**Mean nearest-neighbour distance, minimum direct gap, maximum zone-centre phonon frequency without LO shift and minimum optical phonon frequency in crystals of space group Cmmm**

This table covers 7 crystals of space group Cmmm. Its columns hold the mean nearest-neighbour distance, minimum direct gap, maximum zone-centre phonon frequency without LO shift and minimum optical phonon frequency, which we obtain from PBE calculations in VASP.

```
crystal    mean nearest-neighbour distance (Å)  minimum direct gap (eV)  max. phonon at Γ, no LO shift (cm⁻¹)  min. optical phonon at Γ (cm⁻¹)
LiGaO2                                   1.895                    2.742                                 627.0                               71
Si2GeSnO8                                1.840                    2.164                                 835.3                              153
BiSbO4                                   2.073                    1.828                                 664.0                               74
TaSbO4                                   2.046                    1.020                                 706.2                             -188
Sc2AlInN4                                2.184                    0.932                                 640.0                              132
Mg5ZnSe6                                 2.726                    0.765                                 211.3                              -37
VAlO4                                    1.881                    0.215                                 790.0                             -395
```

- Crystals with a larger mean nearest-neighbour distance mostly have a lower maximum zone-centre phonon frequency without LO shift.
- Compare BiSbO4 and LiGaO2. The mean nearest-neighbour distance of BiSbO4 is larger, 2.073 Å against 1.895 Å, but its maximum zone-centre phonon frequency without LO shift is higher: 664.0 cm⁻¹ against 627.0 cm⁻¹.
- The mean nearest-neighbour distance ranges from 1.840 Å for Si2GeSnO8 to 2.726 Å for Mg5ZnSe6.

We write imaginary phonon frequencies here with a minus sign. Any such entry indicates that this form of the structure is unstable.